# Table of volume per atom and density for crystals of space group I4/mmm

The table lists the volume per atom and density of 10 crystals of space group I4/mmm, calculated with r2SCAN in the unnamed plane-wave code.

\begin{tabular}{lrr}
\hline
crystal & volume per atom (Å³) & density (g/cm³) \\
\hline
NbPd3 & 15.3 & 11.2 \\
Fe & 11.9 & 7.8 \\
CaPd2Ge2 & 18.8 & 7.0 \\
Ga3Sb & 21.5 & 6.4 \\
SrMg2O3 & 12.5 & 4.1 \\
GaSi2 & 17.4 & 4.0 \\
NaI & 33.9 & 3.7 \\
Cl & 23.1 & 2.5 \\
Be & 7.8 & 1.9 \\
SiO2 & 17.4 & 1.9 \\
\hline
\end{tabular}

- The volume per atom ranges from 7.8 Å³ for Be up to 33.9 Å³ for NaI.
- In this set the density does not follow the volume per atom in any clear way.
- To obtain density, divide the mean atomic mass in u by the volume per atom in Å³, then multiply by 1.6605 to express it in g/cm³.